This table lists the band gap, density and formation energy of 7 crystals of space group P-6m2. The values were calculated with optB88-vdW in SIESTA.

```
crystal,band gap (eV),density (g/cm³),formation energy (eV/atom)
Ga2BiCl,0.000,5.24,-0.4050
SrAlSi,0.000,3.15,-0.5370
BaAlSi,0.000,3.80,-0.5446
GaInSe2,0.168,5.08,-0.5655
WMoSe4,0.910,7.71,-0.6178
WMoS4,0.889,6.13,-1.1816
WMoO4,0.430,8.30,-2.1817
```

The crystals WMoO4 0.430 eV, WMoS4 0.889 eV, WMoSe4 0.910 eV differ in only one element. This element moves down the group, and the band gap increases each time. The band gap and the formation energy seem to move in opposite directions. There may be exceptions to this.

One exception can be seen when WMoSe4 is compared with WMoO4. WMoSe4 has the larger band gap, 0.910 eV against 0.430 eV. But its formation energy is higher, −0.6178 eV/atom against −2.1817 eV/atom. I split the table into two groups. The 3 crystals that contain molybdenum have a mean band gap of 0.743 eV. For the rest, the mean is 0.042 eV.